### Table of mean nearest-neighbour distance, density of states near the Fermi level and density for crystals of space group P4/mmm

The table lists mean nearest-neighbour distance, density of states near the Fermi level and density for 19 crystals of space group P4/mmm, all calculated with AM05 in VASP.

```
crystal,mean nearest-neighbour distance (Å),DOS within 0.2 eV of the Fermi level (states/eV per atom),density (g/cm³)
In2Rh,2.728,0.483,8.9
Ti5Ir3,2.664,0.678,11.5
TiTaRu2,2.655,0.771,12.2
TaPtSi2,2.649,0.493,12.6
TiNbRu2,2.649,0.754,9.7
Al5CoW2,2.637,0.437,8.2
Pt2SiGe,2.627,0.483,13.4
TiNbAl2Cu4,2.580,0.493,6.9
NiRu,2.551,1.348,11.2
Al3Ni2Ru,2.508,0.379,6.8
IrRuSi4,2.439,0.592,7.5
PdRuSi4,2.438,0.358,5.8
FeRuSi4,2.314,0.568,5.5
Ba2ZrNbO6,2.233,0.226,6.5
ZrTaN2,2.226,0.397,11.3
Sr2ZrTaO6,2.193,0.185,6.6
TiNbPb2O6,2.129,0.240,8.5
K2FeAgH6,1.907,0.493,3.5
K2FeAuH6,1.901,0.531,4.7
```

In most pairs of crystals, the one with the larger mean nearest-neighbour distance also had the higher density. Against this tendency, TiNbAl2Cu4 had a larger mean nearest-neighbour distance than ZrTaN2 (2.580 Å and 2.226 Å) but a lower density (6.9 g/cm³ and 11.3 g/cm³). At the top of the range in density stood Pt2SiGe with 13.4 g/cm³, and at the bottom K2FeAgH6 with 3.5 g/cm³. Crystals that contain iron, 3 in all, averaged 4.6 g/cm³ in density, against 9.2 g/cm³ for the remaining ones.